**Computed transverse speed of sound, mean nearest-neighbour distance and Poisson's ratio of crystals that contain calcium**

This table holds calculated values, not measured ones: the transverse speed of sound, mean nearest-neighbour distance and Poisson's ratio of 18 crystals that contain calcium, obtained with PET-OMat-S in UPET. The column for mean atomic mass needs no calculation. It follows from the formula of each crystal.

```json
[
  {"crystal": "CaIr2", "structure": "cubic Laves", "transverse speed of sound (km/s)": 2.19, "mean atomic mass (u)": 142, "mean nearest-neighbour distance (Å)": 2.83, "Poisson's ratio": 0.3343},
  {"crystal": "CaY2Te2Se2", "structure": "P2/m", "transverse speed of sound (km/s)": 2.23, "mean atomic mass (u)": 90, "mean nearest-neighbour distance (Å)": 2.93, "Poisson's ratio": 0.2357},
  {"crystal": "CaLiBi", "structure": "P4/nmm", "transverse speed of sound (km/s)": 2.09, "mean atomic mass (u)": 85, "mean nearest-neighbour distance (Å)": 3.04, "Poisson's ratio": 0.2030},
  {"crystal": "CaCoNiSn2", "structure": "I-4m2", "transverse speed of sound (km/s)": 1.17, "mean atomic mass (u)": 79, "mean nearest-neighbour distance (Å)": 2.69, "Poisson's ratio": 0.4371},
  {"crystal": "Ca4Te3Se", "structure": "Pm-3m", "transverse speed of sound (km/s)": 2.44, "mean atomic mass (u)": 78, "mean nearest-neighbour distance (Å)": 3.15, "Poisson's ratio": 0.2262},
  {"crystal": "Ca4IBr7", "structure": "Cm", "transverse speed of sound (km/s)": 1.74, "mean atomic mass (u)": 71, "mean nearest-neighbour distance (Å)": 2.93, "Poisson's ratio": 0.3153},
  {"crystal": "SrCa2AsBr3", "structure": "P4/mmm", "transverse speed of sound (km/s)": 2.44, "mean atomic mass (u)": 69, "mean nearest-neighbour distance (Å)": 3.02, "Poisson's ratio": 0.2292},
  {"crystal": "CaMgAsI", "structure": "Pmm2", "transverse speed of sound (km/s)": 1.30, "mean atomic mass (u)": 67, "mean nearest-neighbour distance (Å)": 2.76, "Poisson's ratio": 0.3982},
  {"crystal": "Ca3Ag3AsP2", "structure": "P3", "transverse speed of sound (km/s)": 2.73, "mean atomic mass (u)": 65, "mean nearest-neighbour distance (Å)": 2.79, "Poisson's ratio": 0.2491},
  {"crystal": "CaLi2Ag3", "structure": "P-3m1", "transverse speed of sound (km/s)": 1.73, "mean atomic mass (u)": 63, "mean nearest-neighbour distance (Å)": 2.77, "Poisson's ratio": 0.3139},
  {"crystal": "CaCoPdP2", "structure": "I-4m2", "transverse speed of sound (km/s)": 3.28, "mean atomic mass (u)": 53, "mean nearest-neighbour distance (Å)": 2.47, "Poisson's ratio": 0.2642},
  {"crystal": "CaMnSeS", "structure": "Cm", "transverse speed of sound (km/s)": 2.70, "mean atomic mass (u)": 52, "mean nearest-neighbour distance (Å)": 2.73, "Poisson's ratio": 0.2963},
  {"crystal": "Ca3GeP", "structure": "Pm-3m", "transverse speed of sound (km/s)": 3.07, "mean atomic mass (u)": 45, "mean nearest-neighbour distance (Å)": 2.92, "Poisson's ratio": 0.2445},
  {"crystal": "CaFe4HgO8", "structure": "R3m", "transverse speed of sound (km/s)": 3.00, "mean atomic mass (u)": 42, "mean nearest-neighbour distance (Å)": 2.02, "Poisson's ratio": 0.3204},
  {"crystal": "CaZnCr4S8", "structure": "F-43m", "transverse speed of sound (km/s)": 2.37, "mean atomic mass (u)": 41, "mean nearest-neighbour distance (Å)": 2.42, "Poisson's ratio": 0.3823},
  {"crystal": "CaSi2", "structure": "P4_332", "transverse speed of sound (km/s)": 2.46, "mean atomic mass (u)": 32, "mean nearest-neighbour distance (Å)": 2.61, "Poisson's ratio": 0.3950},
  {"crystal": "Ca2CoO3", "structure": "Immm", "transverse speed of sound (km/s)": 3.97, "mean atomic mass (u)": 31, "mean nearest-neighbour distance (Å)": 2.04, "Poisson's ratio": 0.2627},
  {"crystal": "CaMgHN", "structure": "C2", "transverse speed of sound (km/s)": 4.54, "mean atomic mass (u)": 20, "mean nearest-neighbour distance (Å)": 2.20, "Poisson's ratio": 0.2045}
]
```

The highest transverse speed of sound in the table belongs to CaMgHN, at 4.54 km/s, and the lowest to CaCoNiSn2, at 1.17 km/s. Crystals with a higher transverse speed of sound mostly have a lower mean atomic mass.

CaY2Te2Se2 and CaMgAsI go against this: with 2.23 km/s against 1.30 km/s, CaY2Te2Se2 has the higher transverse speed of sound, while its mean atomic mass (90 u) is higher than that of CaMgAsI (67 u). Compare CaIr2 with CaY2Te2Se2. With 2.19 km/s and 2.23 km/s, the two are almost alike in transverse speed of sound, yet the mean atomic mass is 142 u for CaIr2 and 90 u for CaY2Te2Se2.

Keep in mind that some of these crystals exist only on paper, and that these calculations do not show whether all of them can be made.